**Table of gap between filled and empty levels and substitution energy for chromium-doped crystals**

Using VASP 6.6.1 at the PBE level, we calculated the gap between filled and empty levels and substitution energy of 8 chromium-doped crystals. The results are tabulated below.

| crystal | crystal structure | defect | gap between filled and empty levels (eV) | substitution energy (eV) |
|---|---|---|---|---|
| HfTiNi2O6 | R3 | Cr-doped, cell of 40 atoms | 0.000 | -2.0 |
| Sc2MnSe4 | I4_1/amd | Cr-doped, cell of 28 atoms | 0.000 | 0.9 |
| Mn2BiSbO6 | R3 | Cr-doped, cell of 30 atoms | 0.000 | -0.5 |
| NiWO4 | P2/c | Cr-doped, cell of 24 atoms | 0.000 | -2.3 |
| Ba2MnO3 | C2/c | Cr-doped, cell of 24 atoms | 0.347 | 0.4 |
| VO | R-3m | Cr-doped, cell of 32 atoms | 0.454 | 1.0 |
| MnF2 | P4_2/mnm | Cr-doped, cell of 24 atoms | 0.751 | 0.6 |
| Al2SiO5 | Pnma | Cr-doped, cell of 32 atoms | 1.330 | 3.6 |

Crystals with a larger gap between filled and empty levels generally have a higher substitution energy as well, although the trend is not without exceptions. The tendency does not hold for Cr-doped Ba2MnO3 and Cr-doped Sc2MnSe4. The gap between filled and empty levels is 0.347 eV for Cr-doped Ba2MnO3 and 0.000 eV for Cr-doped Sc2MnSe4, while the substitution energy is 0.4 eV and 0.9 eV respectively, so the substitution energy of Cr-doped Ba2MnO3 is lower. Defect energies are given for neutral defects, with atoms exchanged with the pure elements.